Table of defect formation energy, maximum shift of a host atom and outward shift of the neighbours for gallium vacancies

Listed below are 7 gallium vacancies. For each, the defect formation energy, maximum shift of a host atom and outward shift of the neighbours were calculated with PBE, using VASP.

| crystal | crystal structure | defect | defect formation energy (eV) | max. shift of a host atom (Å) | mean outward shift of neighbours (Å) |
|---|---|---|---|---|---|
| AlGa3In2N6 | Pm | Ga vacancy (site 2 of 3), cell of 23 atoms | 6.526 | 0.245 | 0.2 |
| GaAuO2 | P6_3/mmc | Ga vacancy, cell of 31 atoms | 5.898 | 0.112 | 0.1 |
| GaAlP2 | P-4m2 | Ga vacancy, cell of 31 atoms | 4.560 | 0.053 | -0.1 |
| AlGa2As2P | I-4m2 | Ga vacancy, cell of 29 atoms | 3.873 | 0.255 | -0.2 |
| GaP | wurtzite | Ga vacancy, −1.5% biaxial strain in the (0001) plane, cell of 35 atoms | 3.189 | 0.206 | -0.2 |
| GaF3 | R-3c | Ga vacancy, cell of 31 atoms | 3.183 | 0.604 | 0.0 |
| AlGaSbP | R3m | Ga vacancy, cell of 27 atoms | 1.560 | 0.446 | -0.3 |

The defect formation energy ranges from 1.560 eV for the Ga vacancy in AlGaSbP to 6.526 eV for the Ga vacancy in AlGa3In2N6. The outward shift of the neighbours mostly rises with the defect formation energy. Crystals with a higher defect formation energy usually show a larger outward shift of the neighbours.

Against the trend, the outward shift of the neighbours of the Ga vacancy in AlGa2As2P is smaller than that of the Ga vacancy in GaF3, at -0.2 Å against 0.0 Å. This holds although the defect formation energy of the Ga vacancy in AlGa2As2P is higher, at 3.873 eV against 3.183 eV. The 4 crystals that contain phosphorus have a mean defect formation energy of 3.296 eV. The other crystals have a mean of 5.202 eV. Only neutral defects are considered. Their energies assume exchange of atoms with the pure elements.